This page gathers band gap and mean nearest-neighbour distance for 10 crystals of space group P-3m1 that contain bromine. None of these numbers are measured. They come from PBE calculations run in Quantum ESPRESSO 7.5.

```
crystal,band gap (eV),mean nearest-neighbour distance (Å)
Cs3BrCl2,4.74,3.65
CsTlBr2,3.15,3.49
Rb3BrCl2,4.45,3.47
KTlBr2,3.24,3.36
Cs2RbSn3Br9,0.63,3.18
CsRb2Sn3Br9,0.64,3.14
Ca2PbBr6,3.10,3.09
Cs2MgTiBr6,0.00,2.94
Cs4TaBiBr12,1.13,2.92
Cs2TiWBr6,0.00,2.87
```

Crystals with a larger band gap tend to have a larger mean nearest-neighbour distance as well, though not in every case. Compare Ca2PbBr6 with Cs2RbSn3Br9: Ca2PbBr6 has a larger band gap (3.10 eV versus 0.63 eV), and still its mean nearest-neighbour distance of 3.09 Å is smaller than the 3.18 Å of Cs2RbSn3Br9. The mean band gap is 1.47 eV for the 7 crystals that contain caesium and 3.60 eV for all others.